The table below lists the mean nearest-neighbour distance, formation energy and density of 10 crystals of space group Fmmm that contain oxygen, which I calculated with MACE-MPA-0 in MACE.

| crystal | mean nearest-neighbour distance (Å) | formation energy (eV/atom) | density (g/cm³) |
|---|---|---|---|
| HfGeO4 | 1.814 | −2.57 | 3.29 |
| Ba2Hf2S3O3 | 2.435 | −2.60 | 6.51 |
| TaAlN2O | 1.999 | −1.04 | 7.09 |
| Cs3Rb3Br2O2 | 3.060 | −1.36 | 3.79 |
| SnSiO4 | 1.723 | −2.12 | 2.50 |
| SiGeO4 | 1.657 | −2.33 | 2.31 |
| TaSbN2O | 2.073 | −0.81 | 8.70 |
| HfSiGe2Sn4O16 | 1.954 | −2.08 | 6.65 |
| ZrSi4GeSn2O16 | 1.870 | −2.28 | 5.27 |
| HfSiO4 | 1.734 | −3.15 | 3.12 |

In general, the mean nearest-neighbour distance is larger where the density is higher, though not in every case. For TaAlN2O and Cs3Rb3Br2O2, the trend is reversed: TaAlN2O has the higher density of the two (7.09 g/cm³ and 3.79 g/cm³), but the mean nearest-neighbour distance of TaAlN2O (1.999 Å) is smaller than that of Cs3Rb3Br2O2 (3.060 Å). In this set, the mean nearest-neighbour distance is largest for Cs3Rb3Br2O2 and smallest for SiGeO4.